## Calculated mean nearest-neighbour distance and surface energy of films with (010) faces

The table lists mean nearest-neighbour distance and surface energy for 15 films with (010) faces. All values were calculated with SevenNet-l3i5 in SevenNet.

| crystal | crystal structure | film | mean nearest-neighbour distance (Å) | surface energy (J/m²) |
|---|---|---|---|---|
| NbW(010) | Cmme | 6.9 Å | 2.7140 | 2.77 |
| ZrTiN(010) | Cmmm | 11.5 Å | 2.1489 | 1.46 |
| Ni2SiGe(010) | P2_1/m | 6.8 Å | 2.2868 | 1.44 |
| Al3Ir(010) | C2/m | 8.7 Å | 2.5631 | 1.40 |
| WMoSi4(010) | P2_1/m | 4.5 Å | 2.6148 | 1.37 |
| Pt2Si(010) | Pnma | 3.6 Å | 2.3849 | 1.22 |
| SiGeO4(010) | Cmmm | 12.3 Å | 1.8099 | 1.04 |
| ZrHfO4(010) | P2_1/m | 7.2 Å | 2.0343 | 0.89 |
| La3LuO6(010) | Cm | 3.8 Å | 2.2079 | 0.69 |
| TaNbO5(010) | P2_1/m | 7.7 Å | 1.8759 | 0.63 |
| Ga4SbAs3(010) | Cm | 10.2 Å | 2.4813 | 0.45 |
| Ca4TeCI2(010) | C2/m | 4.2 Å | 2.6282 | 0.37 |
| Ge2TeS(010) | Cm | 8.1 Å | 2.4843 | 0.20 |
| ZnCdHgTe3(010) | Imm2 | 6.7 Å | 2.7462 | 0.17 |
| CoAuSe4(010) | P2_1/c | 9.0 Å | 2.3935 | 0.14 |

Mean nearest-neighbour distance ranges from 1.8099 Å for SiGeO4(010) up to 2.7462 Å for ZnCdHgTe3(010). Sorting the table by surface energy leaves the mean nearest-neighbour distance without any clear pattern.